**Calculated outward shift of the neighbours, defect formation energy and maximum shift of a host atom for point defects in crystals that contain gold**

This entry collects the outward shift of the neighbours, defect formation energy and maximum shift of a host atom of 18 point defects in crystals that contain gold. All values come from PET-OMat-S calculations run in UPET.

| crystal | crystal structure | defect | mean outward shift of neighbours (Å) | defect formation energy (eV) | max. shift of a host atom (Å) |
|---|---|---|---|---|---|
| InAuSe2 | – | Au vacancy, sheet, cell of 35 atoms | -0.3 | -0.696 | 0.3 |
| Ta5AuS | F-43m | S vacancy, cell of 27 atoms | -0.2 | 2.383 | 0.3 |
| Au5Sb | R32 | Sb vacancy, cell of 23 atoms | -0.1 | 0.618 | 0.1 |
| Au2Pb | cubic Laves | Au vacancy, cell of 23 atoms | -0.1 | 0.420 | 0.1 |
| CuAuSn2 | P-6m2 | Cu-on-Sn antisite (next to 3 Au and 3 Cu), cell of 32 atoms | -0.1 | 0.930 | 0.1 |
| CuAu | P4/mmm | Au vacancy, cell of 31 atoms | -0.1 | 1.116 | 0.1 |
| InAu2SnSb2 | R3m | Au-on-Sn antisite, cell of 24 atoms | -0.1 | 0.026 | 0.2 |
| Cu2Au | CdI2 type | Cu-on-Au antisite, cell of 27 atoms | 0.0 | -0.042 | 0.1 |
| Au2Pd | I4/mmm | Au vacancy, cell of 26 atoms | 0.0 | 0.999 | 0.0 |
| Zr3Au | Pm-3n | Zr vacancy, cell of 31 atoms | 0.0 | 2.120 | 0.2 |
| AuPt | R-3m | Pt vacancy, cell of 31 atoms | 0.0 | 1.171 | 0.1 |
| AuPd | R-3m | Pd-on-Au antisite, −0.5% biaxial strain in the (0001) plane, cell of 32 atoms | 0.0 | -0.153 | 0.0 |
| Ti2AuPt | P4/mmm | Pt-on-Ti antisite, cell of 32 atoms | 0.0 | -0.016 | 0.1 |
| Cd8Au5 | I-43m | Au vacancy (12-fold site), cell of 25 atoms | 0.0 | -0.277 | 0.7 |
| In4AuPt | R-3m | Au-on-Pt antisite, cell of 24 atoms | 0.1 | 0.692 | 0.1 |
| Sc3AuRu2 | P4/mmm | Au-on-Ru antisite, cell of 24 atoms | 0.1 | -0.496 | 0.1 |
| Fe6AuPt | P4/mmm | Au-on-Fe antisite (next to 8 Fe and 4 Pt), cell of 32 atoms | 0.1 | 0.253 | 0.1 |
| LuAu | CsCl type | Lu vacancy, cell of 31 atoms | 0.2 | 0.293 | 0.2 |

The highest defect formation energy in the set belongs to the S vacancy in Ta5AuS (2.383 eV), and the lowest belongs to the Au vacancy in InAuSe2 (-0.696 eV). Within this table there is no discernible connection between the defect formation energy and the outward shift of the neighbours.

The defects are neutral, and their energies refer to atoms exchanged with the pure elements.